The table below gives formation energy, mean nearest-neighbour distance and band gap for 9 crystals that contain hydrogen, calculated with WC using GPAW. With WC, calculated band gaps tend to come out smaller than measured values.

```
crystal       structure  formation energy (eV/atom)  mean nearest-neighbour distance (Å)  band gap (eV)
LiFeH4             Cmmm                      0.0346                                1.634           0.00
CoH           rock salt                     -0.0491                                1.833           0.00
VH            rock salt                     -0.2288                                1.957           0.00
BaNaPdH3       P6_3/mmc                     -0.4464                                2.030           1.38
Ba2NaLiPd2H6      P-3m1                     -0.4680                                2.021           1.24
BaLiPdH3       P6_3/mmc                     -0.4890                                2.012           1.23
SrAsH               R3m                     -0.7300                                1.955           0.47
KPH2SeO3             Cm                     -1.4902                                1.537           3.87
LaH2F            P6/mmm                     -1.6353                                2.352           2.40
```

Across the table, a higher formation energy tends to go with a smaller band gap. BaNaPdH3 and SrAsH are an example where the tendency fails: the formation energy of BaNaPdH3 is higher (-0.4464 eV/atom against -0.7300 eV/atom), and still its band gap, 1.38 eV, is larger than the 0.47 eV found for SrAsH.